## Results for crystals of space group P4/nmm: longitudinal speed of sound and density

The table lists the longitudinal speed of sound and density of 8 crystals of space group P4/nmm, calculated with PBE in VASP. The mean atomic mass in the table is fixed by the formula of each crystal, so no calculation is needed for it.

| crystal | longitudinal speed of sound (km/s) | density (g/cm³) | mean atomic mass (u) |
|---|---|---|---|
| NaMgSb | 3.8 | 3.4 | 56.4 |
| BaZnPF | 4.3 | 5.1 | 63.2 |
| YScN2 | 8.2 | 5.1 | 40.5 |
| LaHS | 4.9 | 5.2 | 57.3 |
| ZrSiO | 7.6 | 5.6 | 45.1 |
| ZrSiTe | 3.7 | 5.9 | 82.3 |
| InAlN2 | 6.9 | 6.4 | 42.5 |
| YInN2 | 6.4 | 6.9 | 57.9 |

The highest longitudinal speed of sound belongs to YScN2, at 8.2 km/s. The lowest longitudinal speed of sound belongs to ZrSiTe, at 3.7 km/s. The mean atomic mass mostly runs against the longitudinal speed of sound: crystals with a higher longitudinal speed of sound generally show a lower mean atomic mass.

Compare YInN2 with NaMgSb: the longitudinal speed of sound is higher for YInN2 (6.4 km/s) than for NaMgSb (3.8 km/s), while the mean atomic mass of YInN2 (57.9 u) is higher than that of NaMgSb (56.4 u). This is an exception to the tendency. Averaged over the 3 crystals that contain nitrogen, the longitudinal speed of sound comes to 7.2 km/s, compared with 4.9 km/s for the rest.